### Volume per atom and Fermi velocity of crystals of space group P4/mmm that contain titanium

Below are the volume per atom and Fermi velocity of 12 crystals of space group P4/mmm that contain titanium. The calculations used AM05 as implemented in VASP 6.6.1.

| crystal | volume per atom (Å³) | mean Fermi velocity (×10⁵ m/s) |
|---|---|---|
| TiTaN2 | 9.919 | 8.089 |
| ZrTiN2 | 10.673 | 7.543 |
| TiNbCN | 10.185 | 7.253 |
| HfTiCN | 10.706 | 6.924 |
| TiWN2 | 9.602 | 6.506 |
| TiNbPC | 12.867 | 6.010 |
| TiNbAsC | 13.833 | 5.530 |
| TiInCN | 11.497 | 5.323 |
| TiTa | 17.250 | 3.548 |
| TiNbRu2 | 14.739 | 3.531 |
| HfTi3 | 17.866 | 2.901 |
| Ti2ZnPd | 15.090 | 2.701 |

The Fermi velocity and the volume per atom tend to move in opposite directions: a higher Fermi velocity usually comes with a smaller volume per atom. ZrTiN2 and TiWN2 run counter to this tendency. The Fermi velocity of ZrTiN2 (7.543 ×10⁵ m/s) exceeds that of TiWN2 (6.506 ×10⁵ m/s), whereas the volume per atom of ZrTiN2 (10.673 Å³) is larger than that of TiWN2 (9.602 Å³). Averaged over the 6 crystals that contain nitrogen, the volume per atom is 10.430 Å³. For the rest it is 15.274 Å³. Of all entries, HfTi3 has the largest volume per atom (17.866 Å³) and TiWN2 the smallest volume per atom (9.602 Å³).